### Calculated Drude plasma energy and density of states near the Fermi level of crystals of three elements

The Drude plasma energy and density of states near the Fermi level of 6 crystals of three elements have been calculated with PBE, using SIESTA 5.4.2. The results are collected in the following table.

| crystal | structure | Drude plasma energy (eV) | DOS within 0.2 eV of the Fermi level (states/eV per atom) |
|---|---|---|---|
| CaCuO2 | P4/mmm | 4.192 | 0.2 |
| ZrWN | P3m1 | 4.906 | 0.3 |
| SrAlSi | P-6m2 | 4.027 | 0.4 |
| SrCdSi | P-6m2 | 2.833 | 0.4 |
| ZrWC | P3m1 | 1.500 | 0.5 |
| LiTiS2 | P-3m1 | 3.666 | 0.5 |

The Drude plasma energy ranges from 1.500 eV for ZrWC to 4.906 eV for ZrWN. Where the Drude plasma energy is higher, the density of states near the Fermi level is mostly lower. This tendency is not followed by ZrWN and CaCuO2. Although ZrWN has the higher Drude plasma energy (4.906 eV, compared with 4.192 eV for CaCuO2), its density of states near the Fermi level of 0.3 states/eV per atom is higher than the 0.2 states/eV per atom of CaCuO2.